Table of maximum shift of a host atom and density of states near the Fermi level for point defects in crystals that contain scandium

This table collects calculated maximum shift of a host atom and density of states near the Fermi level for 6 point defects in crystals that contain scandium. All values come from r2SCAN+rVV10 calculations carried out in the unnamed plane-wave code.

| crystal | crystal structure | defect | max. shift of a host atom (Å) | DOS within 0.4 eV of the Fermi level (states/eV per atom) |
|---|---|---|---|---|
| Sc2AlSi2 | P4/mbm | B interstitial, cell of 31 atoms | 0.085 | 0.359 |
| LiSc2Co | Heusler | Sc-on-Li antisite, cell of 32 atoms | 0.095 | 0.632 |
| ThSc3As4 | Pm-3m | Th vacancy, cell of 31 atoms | 0.101 | 0.198 |
| Sc8N5 | R-3m | Sc interstitial, cell of 53 atoms | 0.333 | 0.399 |
| Sc7P3 | P6_3mc | Sc interstitial, cell of 41 atoms | 0.681 | 0.849 |
| Ba2ScPbO6 | Fm-3m | Sc-on-Ba antisite, cell of 30 atoms | 0.958 | 0.692 |

There is a general tendency for the maximum shift of a host atom to be larger in crystals with a higher density of states near the Fermi level. Compared with the Th vacancy in ThSc3As4, the B interstitial in Sc2AlSi2 has the higher density of states near the Fermi level (0.359 states/eV per atom against 0.198 states/eV per atom) and yet the smaller maximum shift of a host atom (0.085 Å against 0.101 Å).